**Density, volume per atom and formation energy of crystals that contain lithium, as calculated**

For 12 crystals that contain lithium we calculated the density, volume per atom and formation energy with SevenNet-0 in SevenNet, and the table collects the results. The mean atomic mass is just the formula's atomic masses averaged, so it is not an output of the calculations.

```
crystal         structure  mean atomic mass (u)  density (g/cm³)  volume per atom (Å³)  formation energy (eV/atom)
LiNi3Cu3Sn           Amm2                    62             8.18                 12.50                       −0.06
Li2ZnGe              Cmcm                    38             3.71                 17.02                       −0.30
LiTeH              Pmc2_1                    45             3.44                 21.79                       −0.43
LiCoIrSi             P3m1                    72            10.28                 11.56                       −0.53
Li2Ta3NbIn2N8        C222                    62             9.39                 10.95                       −0.65
Li2VNiS4             C2/m                    31             3.41                 15.30                       −0.85
LiAlS2                R3m                    25             2.02                 20.17                       −1.16
NaLiMgGeO4             Cm                    24             3.92                 10.10                       −2.05
Li2ClF             P4/mmm                    17             2.15                 13.20                       −2.25
Li2Al2SiGe3O12         P1                    25             3.90                 10.77                       −2.29
Li2SiO3            Cmc2_1                    15             2.44                 10.20                       −2.56
NaLiAl2Si4O12          C2                    19             3.14                 10.27                       −2.79
```

The density is highest for LiCoIrSi (10.28 g/cm³) and lowest for LiAlS2 (2.02 g/cm³). Roughly speaking, the crystals that have the higher density are also the ones with the higher mean atomic mass, though there are exceptions. One pair that breaks the pattern is NaLiMgGeO4 and LiTeH. The density of NaLiMgGeO4 is 3.92 g/cm³ and that of LiTeH is 3.44 g/cm³, yet the mean atomic mass of NaLiMgGeO4, 24 u, is lower than the 45 u of LiTeH. You might expect LiTeH to be denser than NaLiMgGeO4, given its heavier atoms. But they take up more room, 21.79 Å³ per atom compared with 10.10 Å³, and since density is mean atomic mass over volume per atom, this decides it. NaLiAl2Si4O12 and LiAlS2 break the pattern too. NaLiAl2Si4O12 has the higher density of the two (3.14 g/cm³ against 2.02 g/cm³), but its mean atomic mass of 19 u is lower than the 25 u of LiAlS2. Why is LiAlS2 less dense than NaLiAl2Si4O12 when its atoms are heavier? They take up more room (20.17 Å³ per atom against 10.27 Å³), and density is mean atomic mass over volume per atom. That fully accounts for it. Whether all of these crystals can be made is not something these calculations show. Some exist only on paper.